### Crystals that contain zirconium: bulk modulus and Debye temperature

Below are HSE06 results for 9 crystals that contain zirconium. The calculations were run in the unnamed plane-wave code and give the bulk modulus and Debye temperature of each crystal.

```
crystal,bulk modulus (GPa),elastic Debye temperature (K)
ZrTaN2 (Pmma),315.47,594.9
ZrTaC2 (P-3m1),291.15,661.6
ZrHf3N4 (P4/mmm),282.51,532.6
Zr3WSi2 (Fmm2),165.85,484.9
Zr4Si3Ge5 (Cm),125.74,480.9
ZrTiCu (P4/nmm),116.60,353.3
Zr2Ti2CuAg (P4mm),114.93,332.4
ZrTiAg (P4/nmm),113.68,322.3
ZrSn2 (Cmcm),92.35,310.1
```

Of all crystals listed, ZrTaC2 has the highest Debye temperature (661.6 K). ZrSn2 has the lowest Debye temperature (310.1 K). There is a tendency for bulk modulus and Debye temperature to move in the same direction. Crystals with a higher bulk modulus mostly show a higher Debye temperature. Compare ZrTaN2 with ZrTaC2. The bulk modulus is 315.47 GPa for ZrTaN2 and 291.15 GPa for ZrTaC2. The Debye temperature, however, is 594.9 K for ZrTaN2 and 661.6 K for ZrTaC2, so that of ZrTaN2 is lower. 3 crystals in the table contain titanium. Their mean Debye temperature is 336.0 K. The remaining crystals average 510.8 K.